Each of the 13 films that contain tellurium in the table has its work function and density of states near the Fermi level from a calculation with PBE, run in CP2K. Before these calculations, all structures were relaxed with a different method, PBEsol.

```
crystal          crystal structure    film  work function (eV)  DOS within 0.2 eV of the Fermi level (states/eV per atom)
Pt2TeSe2S(010)                  Cm   7.6 Å               5.011                                                       0.56
Pt2Te3Se(010)                   Cm   6.0 Å               4.985                                                       0.44
PtTeSe(10-10)                P-3m1   6.8 Å               4.872                                                       0.17
TlCu2Te2(100)               I4/mmm   5.9 Å               4.749                                                       0.42
CoTe2(010)                    Pnnm  12.4 Å               4.681                                                       0.46
TaReTe2S2(110)                Imm2  10.2 Å               4.666                                                       0.46
Pd2TeSe3(100)                 P2_1  19.0 Å               4.604                                                       0.52
PtTe(10-10)              NiAs type   7.3 Å               4.460                                                       0.52
PtSnTe4(100)                  C2/m  21.9 Å               4.409                                                       0.39
PtTe2(10-10)             CdI2 type  10.5 Å               4.407                                                       0.33
ReTe2(110)                    Pa-3   4.6 Å               4.366                                                       0.80
InPb4Te5(110)               I4/mmm   6.4 Å               4.283                                                       0.21
In3TeSeS(11-20)               P3m1   6.2 Å               4.259                                                       0.19
```

The work function ranges from 4.259 eV for In3TeSeS(11-20) to 5.011 eV for Pt2TeSe2S(010). Knowing the density of states near the Fermi level of a crystal here says little about its work function. The 5 crystals that contain selenium have a mean work function of 4.746 eV, the others one of 4.503 eV.